Work function, surface energy, density of states near the Fermi level and mean nearest-neighbour distance, calculated for films with (001) faces

The table gives work function, surface energy, density of states near the Fermi level and mean nearest-neighbour distance for 8 films with (001) faces, calculated with PBEsol in VASP.

\begin{tabular}{lrrrrrr}
\hline
crystal & crystal structure & film & work function (eV) & surface energy (J/m²) & DOS within 0.2 eV of the Fermi level (states/eV per atom) & mean nearest-neighbour distance (Å) \\
\hline
Y(001) & fcc & 9.9 Å & 2.75 & 1.05 & 2.055 & 3.401 \\
Ru(001) & fcc & 9.4 Å & 4.99 & 3.50 & 1.498 & 2.607 \\
WMo(001) & P2\_1/m & 10.3 Å & 4.30 & 3.69 & 0.755 & 2.585 \\
In(001) & bcc & 5.6 Å & 4.20 & 0.54 & 0.599 & 3.199 \\
Al4Ni3(001) & C2/m & 9.1 Å & 4.51 & 1.62 & 0.550 & 2.375 \\
Cu2Pt(001) & I4/mmm & 14.7 Å & 4.51 & 1.86 & 0.403 & 2.529 \\
Co2PtSi6(001) & Immm & 17.1 Å & 4.97 & 1.99 & 0.381 & 2.306 \\
NiSi(001) & P2\_13 & 6.7 Å & 4.68 & 1.13 & 0.371 & 2.300 \\
\hline
\end{tabular}

Crystals with a larger mean nearest-neighbour distance mostly have a higher density of states near the Fermi level as well. In(001) and Ru(001) go against this tendency. The mean nearest-neighbour distance of In(001) is 3.199 Å and that of Ru(001) is 2.607 Å, but the density of states near the Fermi level of In(001), 0.599 states/eV per atom, is lower than that of Ru(001), 1.498 states/eV per atom.